**Point defects in crystals that contain yttrium: maximum gap near the Fermi level and maximum shift of a host atom**

The table below gives the maximum gap near the Fermi level and maximum shift of a host atom of 7 point defects in crystals that contain yttrium, as calculated with r2SCAN in the unnamed plane-wave code.

| crystal | crystal structure | defect | max. gap near the Fermi level (eV) | max. shift of a host atom (Å) |
|---|---|---|---|---|
| YAlIn2O6 | R3 | H interstitial, cell of 41 atoms | 3.01 | 0.180 |
| YSc2In2N5 | C2/m | Sc-on-In antisite, cell of 30 atoms | 1.74 | 0.082 |
| Y4Te4SeS | Imm2 | Se-on-Te antisite (5-fold site), cell of 30 atoms | 1.02 | 0.429 |
| YGaIn2N4 | Cm | Ga-on-Y antisite, cell of 32 atoms | 0.75 | 0.239 |
| YSc4N5 | C2/m | N vacancy (next to 4 Sc and 2 Y), cell of 49 atoms | 0.67 | 0.112 |
| YScGaN3 | P3m1 | N vacancy (next to 3 Sc and 3 Y), cell of 23 atoms | 0.51 | 0.072 |
| YSc3AlN5 | Cm | N interstitial, cell of 51 atoms | 0.22 | 0.668 |

For the crystals listed, knowledge of the maximum gap near the Fermi level gives little indication of the maximum shift of a host atom. The largest maximum shift of a host atom in the table belongs to the N interstitial in YSc3AlN5 (0.668 Å). The smallest is that of the N vacancy in YScGaN3 (0.072 Å).